**Table of calculated Poisson's ratio, elastic constant C11 and bulk modulus: crystals that contain magnesium**

The following table gives the Poisson's ratio, elastic constant C11 and bulk modulus of 9 crystals that contain magnesium, as calculated in UPET with PET-MAD-S 1.6. No calculation was needed for the mean atomic mass, since it follows from the formula.

| crystal | structure | Poisson's ratio | C11 (GPa) | mean atomic mass (u) | bulk modulus (GPa) |
|---|---|---|---|---|---|
| MgSiN2 | P3m1 | 0.2404 | 306 | 20.1 | 155.6 |
| CaLiMg2 | P4/mmm | 0.2350 | 36 | 23.9 | 24.0 |
| MgS | zinc blende | 0.3404 | 73 | 28.2 | 57.9 |
| MgZn2CdSe2S2 | P-42m | 0.3247 | 78 | 61.2 | 60.2 |
| MgRh | CsCl type | 0.2477 | 191 | 63.6 | 114.1 |
| Mg2Cd4Se3S3 | P3m1 | 0.3614 | 77 | 69.3 | 54.0 |
| Cs2Mg2SbP | P4mm | 0.1885 | 53 | 77.9 | 20.7 |
| MgTiCu2Te4 | I-4 | 0.3979 | 61 | 88.7 | 50.2 |
| Mg3Hg2Te5 | I-4m2 | 0.3594 | 55 | 111.2 | 36.5 |

The bulk modulus ranges from 20.7 GPa for Cs2Mg2SbP to 155.6 GPa for MgSiN2. In most cases, a higher bulk modulus goes together with a higher elastic constant C11. Compare CaLiMg2 and Cs2Mg2SbP: the bulk modulus is higher for CaLiMg2 (24.0 GPa as opposed to 20.7 GPa), yet the elastic constant C11 of CaLiMg2 is lower, at 36 GPa against 53 GPa.